**Formation energy, mean nearest-neighbour distance and density of crystals of three elements**

The unnamed code was used with r2SCAN to calculate formation energy, mean nearest-neighbour distance and density. The calculations cover 16 crystals of three elements. The table below gives the results. The mean atomic mass is not a calculated result. It follows directly from the chemical formula.

\begin{tabular}{lrrrrr}
\hline
crystal & structure & formation energy (eV/atom) & mean nearest-neighbour distance (Å) & mean atomic mass (u) & density (g/cm³) \\
\hline
Lu5Sc3Te & P-62m & -0.3097 & 3.16 & 126 & 7.771 \\
In2Cd5Ag & I4/mmm & 0.0306 & 3.14 & 112 & 8.527 \\
In2NiAg & F-43m & 0.2049 & 2.86 & 99 & 9.168 \\
SiGe3Sn2 & Cm & 0.0612 & 2.49 & 81 & 5.138 \\
Sn2TeS3 & R-3m & -0.3951 & 2.65 & 77 & 4.848 \\
CoIrSi2 & P2\_1 & -0.5110 & 2.35 & 77 & 10.633 \\
ZrRuSi & P2\_1/m & -0.9375 & 2.54 & 73 & 7.580 \\
GaIn2P3 & Imm2 & -0.4101 & 2.43 & 65 & 4.561 \\
GaInP2 & R-3m & -0.0482 & 2.62 & 62 & 5.468 \\
NbBiO4 & I4\_1/a & -2.2798 & 1.97 & 61 & 7.564 \\
NbWO5 & I4mm & -2.3645 & 1.87 & 51 & 4.623 \\
Zn6WO8 & Fm-3m & -1.4519 & 2.09 & 47 & 7.189 \\
MgCo6Si6 & P6/mmm & -0.3506 & 2.34 & 42 & 6.010 \\
YNbO4 & C2/m & -3.3546 & 1.97 & 41 & 4.448 \\
MgGeN2 & P3m1 & -0.5034 & 1.87 & 31 & 4.350 \\
TiSiC2 & P3m1 & -0.2894 & 1.93 & 25 & 3.550 \\
\hline
\end{tabular}

The mean nearest-neighbour distance and the mean atomic mass mostly rise together. Where the mean nearest-neighbour distance is larger, the mean atomic mass is usually higher too. Compare GaInP2 with CoIrSi2. The mean nearest-neighbour distance is 2.62 Å for GaInP2 and 2.35 Å for CoIrSi2, so it is larger for GaInP2. The mean atomic mass is 62 u for GaInP2 and 77 u for CoIrSi2, which is lower for GaInP2. Another exception is YNbO4 compared with NbWO5. YNbO4 has the larger mean nearest-neighbour distance, at 1.97 Å against 1.87 Å. Its mean atomic mass is nonetheless lower, at 41 u against 51 u.